The mean nearest-neighbour distance, density of states near the Fermi level, formation energy and density of 8 crystals that contain germanium were computed with r2SCAN+rVV10 in VASP 6.6.1. The table collects the results.

| crystal | structure | mean nearest-neighbour distance (Å) | DOS within 0.2 eV of the Fermi level (states/eV per atom) | formation energy (eV/atom) | density (g/cm³) |
|---|---|---|---|---|---|
| Ge2C3 | R3m | 1.772 | 0.1 | 0.79 | 5.395 |
| HfSi4Ge2C3 | R3m | 2.089 | 0.2 | 0.04 | 5.620 |
| Ta2Si3Ge | Amm2 | 2.692 | 0.3 | -0.32 | 9.647 |
| ZnGeSe | P3m1 | 2.648 | 0.3 | -0.03 | 6.215 |
| ScGaGe2Te5 | P3m1 | 2.848 | 0.3 | -0.45 | 5.996 |
| SiGe | NiAs type | 2.609 | 0.3 | 0.45 | 4.715 |
| TaSi3Ge4 | P-43m | 2.438 | 0.4 | 0.43 | 5.109 |
| V4GeSn3 | Cm | 2.559 | 0.8 | 0.31 | 6.711 |

The mean nearest-neighbour distance is largest for ScGaGe2Te5 and smallest for Ge2C3. In general, a larger mean nearest-neighbour distance goes with a lower formation energy, with some exceptions. For SiGe and HfSi4Ge2C3 the order is not as expected. SiGe has a larger mean nearest-neighbour distance (2.609 Å against 2.089 Å) and a higher formation energy (0.45 eV/atom against 0.04 eV/atom).